Below you will find Fermi velocity and volume per atom of 8 crystals that contain molybdenum. The numbers come from rVV10 calculations run in VASP.

| crystal | structure | mean Fermi velocity (×10⁵ m/s) | volume per atom (Å³) |
|---|---|---|---|
| TiMo | Cmmm | 4.267 | 16.2 |
| TaMo | Cmmm | 6.268 | 17.3 |
| WMo | Cmmm | 7.429 | 16.3 |
| MoSiGe | I4mm | 4.119 | 14.8 |
| VMoP2 | Imm2 | 3.473 | 14.3 |
| CuIrWMo | Pmm2 | 3.924 | 15.0 |
| Al2Mo | I4/mmm | 3.089 | 15.6 |
| WMo3 | P2/m | 6.911 | 16.2 |

In most cases a larger volume per atom goes along with a higher Fermi velocity. Al2Mo goes against this: its volume per atom is larger than that of MoSiGe (15.6 Å³ against 14.8 Å³), yet its Fermi velocity is lower (3.089 ×10⁵ m/s against 4.119 ×10⁵ m/s). If we split the table, the 3 crystals that contain tungsten come to 6.088 ×10⁵ m/s on average for Fermi velocity, and the remaining ones to 4.243 ×10⁵ m/s.